Table of distance to the site's neighbours and change in volume per atom: point defects in crystals that contain tungsten

The following table holds 7 point defects in crystals that contain tungsten together with their distance to the site's neighbours and change in volume per atom, all calculated by me with PBEsol in Quantum ESPRESSO 7.5.

| crystal | crystal structure | defect | mean distance to neighbours (Å) | change in volume (%) |
|---|---|---|---|---|
| ZrWC2 | P-6m2 | 25% Hf | 2.3433 | −0.34 |
| TiWN | P3m1 | Mo-doped, cell of 27 atoms | 2.1086 | 0.03 |
| Al10WMo | P312 | Cd-doped, cell of 36 atoms | 2.8268 | 1.10 |
| Ti5W3Si6Ge2 | Pmm2 | 16.7% As | 2.8224 | 1.27 |
| TaWMo2N4 | P3m1 | 25% B | 2.2178 | 2.99 |
| WMoO6 | P4cc | Ta-doped, cell of 32 atoms | 1.9314 | 4.77 |
| WSi4C5 | R3m | 20% P | 2.3508 | 6.98 |

Knowing the change in volume per atom of a crystal in this table tells me little about its distance to the site's neighbours. The change in volume per atom is largest for WSi4C5 with 20% P, with 6.98 %, and smallest for ZrWC2 with 25% Hf, with −0.34 %.